# Computed values: change in volume per atom and maximum atomic spin moment of lithium-doped crystals

The table covers 9 lithium-doped crystals. Its columns give the change in volume per atom and maximum atomic spin moment, computed with PBE in the unnamed code.

| crystal | crystal structure | defect | change in volume (%) | max. spin moment of an atom (μB) |
|---|---|---|---|---|
| Mn2GaTlCo4 | R-3m | Li-doped, cell of 32 atoms | 0.014 | 2.8 |
| MgTiO3 | R-3 | Li-doped, cell of 40 atoms | 0.177 | 0.1 |
| GdPd2P2 | I4/mmm | Li-doped, cell of 25 atoms | −0.717 | 6.9 |
| FeNi5O6 | C2/m | Li-doped, cell of 24 atoms | −1.258 | 3.6 |
| Mn3PdTe4 | C2/m | Li-doped, cell of 32 atoms | −0.046 | 3.9 |
| MgZnCdO3 | P3m1 | Li-doped, cell of 24 atoms | −1.034 | 0.1 |
| Zn2Al3InO8 | Cm | Li-doped, cell of 28 atoms | −1.065 | 0.2 |
| K2CdSiSe4 | I-4 | Li-doped, cell of 32 atoms | −0.898 | 0.1 |
| CoSi | CsCl type | Li-doped, cell of 32 atoms | 0.306 | 0.7 |

Li-doped CoSi has the largest change in volume per atom in the table, at 0.306 %. Li-doped FeNi5O6 has the smallest change in volume per atom, at −1.258 %. Sorting by change in volume per atom does not sort by maximum atomic spin moment. In this set they seem unrelated.